In the table, 12 crystals that contain nitrogen appear with their formation energy and mean nearest-neighbour distance. Each value was calculated with PBEsol in VASP.

```
crystal	structure	formation energy (eV/atom)	mean nearest-neighbour distance (Å)
AlGa2As2N	P3m1	-0.268	2.20
ZrHf2TiN4	Cmmm	-1.953	2.20
ZrTaNb2N4	Pmm2	-1.471	2.20
LaSc5GaN7	Cm	-1.613	2.15
GaCu3N	Pm-3m	0.249	2.12
Ti2NbMoN4	P4/mmm	-1.355	2.11
ZrTi4N5	Immm	-1.915	2.11
YScGa4N6	Cm	-0.946	1.98
Ti3NO3	R-3m	-2.548	1.93
Ge3Sn3N8	C2	0.041	1.89
Hf2Si3GeN8	Pm	-1.113	1.80
Y3AlSi6N8O6	Cm	-2.048	1.76
```

In this table, the mean nearest-neighbour distance and the formation energy showed no clear relation to each other. The crystals GaCu3N and ZrTi4N5 had nearly the same mean nearest-neighbour distance, 2.12 Å and 2.11 Å, but clearly different formation energies, 0.249 eV/atom and -1.915 eV/atom.